Table of boron-doped crystals that contain carbon with distance to the site's neighbours, change in volume per atom and density of states near the Fermi level

Below are 11 boron-doped crystals that contain carbon. Their distance to the site's neighbours, change in volume per atom and density of states near the Fermi level were calculated with PBEsol. The program was VASP.

```
crystal	crystal structure	defect	mean distance to neighbours (Å)	change in volume (%)	DOS within 0.4 eV of the Fermi level (states/eV per atom)
Mo2C	Pbcn	B-doped, cell of 24 atoms	2.1347	0.6	0.548
Si2GeC	P6_3mc	B-doped, cell of 32 atoms	2.0442	1.0	0.151
ZrHf2CN2	P3m1	B-doped, cell of 24 atoms	2.2972	1.0	0.266
Y2H2C	P-3m1	B-doped, cell of 30 atoms	2.5908	1.2	0.347
TaVC2	P4/mmm	B-doped, cell of 32 atoms	2.1745	0.5	0.493
Hf2SnC	P6_3/mmc	B-doped, cell of 32 atoms	2.3001	0.9	0.343
Ta2NbC3	P-6m2	B-doped, cell of 36 atoms	2.1939	0.5	0.410
ZrHfAl4C5	R3m	B-doped, cell of 33 atoms	2.0792	1.4	0.213
HfTiCN	R3m	B-doped, cell of 28 atoms	2.2356	0.8	0.283
NbC	I4/mmm	B-doped, +1.6% biaxial strain in the (001) plane, cell of 32 atoms	2.2692	0.2	0.375
TaC	WC type	B-doped, cell of 36 atoms	2.3085	0.6	0.744
```

B-doped TaC has the highest density of states near the Fermi level, with 0.744 states/eV per atom. B-doped Si2GeC has the lowest, with 0.151 states/eV per atom. The change in volume per atom and the density of states near the Fermi level tend to move in opposite directions. There may be exceptions. An exception is B-doped TaC. Its change in volume per atom of 0.6 % is larger than the 0.2 % of B-doped NbC. Its density of states near the Fermi level of 0.744 states/eV per atom is higher than the 0.375 states/eV per atom of B-doped NbC. Take the 3 crystals that contain tantalum. Their densities of states near the Fermi level average 0.549 states/eV per atom. The remaining crystals average 0.316 states/eV per atom.